Using the unnamed code with r2SCAN, we computed the elastic constant C11 and Young's modulus of 12 crystals of space group I-4m2. The table gives the values.

| crystal | C11 (GPa) | Young's modulus (GPa) |
|---|---|---|
| TaNb2VC4 | 677.2 | 528 |
| AlGa2N3 | 397.3 | 297 |
| Li2ScInO4 | 256.9 | 170 |
| ZrHfS4 | 202.6 | 86 |
| AlGa2P3 | 172.8 | 138 |
| Al3As2P | 152.9 | 118 |
| AlGa2As3 | 144.3 | 116 |
| SrTiNiAs2 | 132.4 | 79 |
| AlGa2Sb3 | 105.1 | 84 |
| In2CuSbSe2 | 91.3 | 57 |
| CdHg4S5 | 85.2 | 42 |
| In2CuBiSe2 | 82.5 | 48 |

TaNb2VC4 came out with the highest Young's modulus, 528 GPa, while CdHg4S5 had the lowest Young's modulus, 42 GPa. Crystals with a higher Young's modulus mostly had a higher elastic constant C11 as well, though not in every case. An exception to this was found in Al3As2P compared with ZrHfS4: 118 GPa against 86 GPa for the Young's modulus, which is higher for Al3As2P, but 152.9 GPa against 202.6 GPa for the elastic constant C11, which is lower for Al3As2P.

The calculations did not establish that every crystal here can be made. Several are so far only on paper.